Shear modulus, minimum optical phonon frequency, formation energy and longitudinal speed of sound for a set of crystals that contain oxygen

The table below gives calculated values of the shear modulus, minimum optical phonon frequency, formation energy and longitudinal speed of sound for 14 crystals that contain oxygen. All calculations used PBEsol as implemented in SIESTA.

```
crystal             structure  shear modulus (GPa)  min. optical phonon at Γ (cm⁻¹)  formation energy (eV/atom)  longitudinal speed of sound (km/s)
Na6Se2ClO8F             Fm-3m                   23                            60.22                      -1.480                               5.033
Na2SnO3                  Cmcm                   27                           109.54                      -1.655                               4.940
MgZn2CdO4                P3m1                   29                            47.16                      -1.773                               5.676
ZnPdPb2O6                  R3                   36                            84.85                      -0.913                               4.206
Li3PO4                  I-42m                   40                           221.52                      -2.422                               7.088
SnPbSO2                P4/mmm                   57                          -165.81                      -0.910                               4.876
ScInO3                    R3m                   58                           107.68                      -2.638                               6.693
ScInO3               P6_3/mmc                   62                            67.47                      -2.650                               6.774
Ga2CO                   P-6m2                   68                            53.03                      -0.398                               6.439
MgZnO2                   R-3m                   88                           176.94                      -2.207                               7.275
Li2TaSbO6                  R3                  100                           178.05                      -2.208                               6.433
PbTiO3       cubic perovskite                  102                          -130.43                      -2.485                               6.296
BaGe2PbO6               Fm-3m                  114                            65.92                      -1.851                               6.133
Cs2TaNbO6               Fm-3m                  127                          -265.29                      -2.592                               6.853
```

With few exceptions, the formation energy is lower where the longitudinal speed of sound is higher. One departure from this trend involves Ga2CO and Na2SnO3: although the longitudinal speed of sound of Ga2CO is higher (6.439 km/s versus 4.940 km/s), its formation energy, -0.398 eV/atom, is higher than that of Na2SnO3, -1.655 eV/atom. Ga2CO and Li2TaSbO6 have nearly the same longitudinal speed of sound (6.439 km/s and 6.433 km/s) but clearly different formation energies (-0.398 eV/atom and -2.208 eV/atom). Among the crystals listed, the highest longitudinal speed of sound is found for MgZnO2, at 7.275 km/s, while ZnPdPb2O6 has the lowest, at 4.206 km/s. Averaged over the 4 crystals that contain lead, the longitudinal speed of sound is 5.378 km/s. The remaining ones average 6.320 km/s. In the phonon frequencies listed in the table, negative values denote imaginary frequencies, which indicate that the structure is not stable in this form.